Elastic constant C11 and elastic constant C44 of crystals of the Cu3Au type from calculation

The table lists 10 crystals of the Cu3Au type with their elastic constant C11 and elastic constant C44, calculated with WC in SIESTA.

```
crystal,C11 (GPa),C44 (GPa)
Pd3Ru,320,133.72
CuAg3,155,66.58
CuAu3,223,70.73
Li3Cu,37,23.78
ZnAg3,140,60.29
Ag3Sn,124,36.66
AgAu3,206,65.27
BaIn3,56,23.83
InPt3,284,90.47
VZn3,212,107.25
```

A higher elastic constant C44 tends to go with a higher elastic constant C11 in this table. For CuAg3 and AgAu3, the elastic constant C44 is 66.58 GPa and 65.27 GPa, and the elastic constant C11 is 155 GPa and 206 GPa. Here the crystal with the higher elastic constant C44 has the lower elastic constant C11, against the tendency. Pd3Ru has the highest elastic constant C11 in the table, 320 GPa, and Li3Cu the lowest, 37 GPa.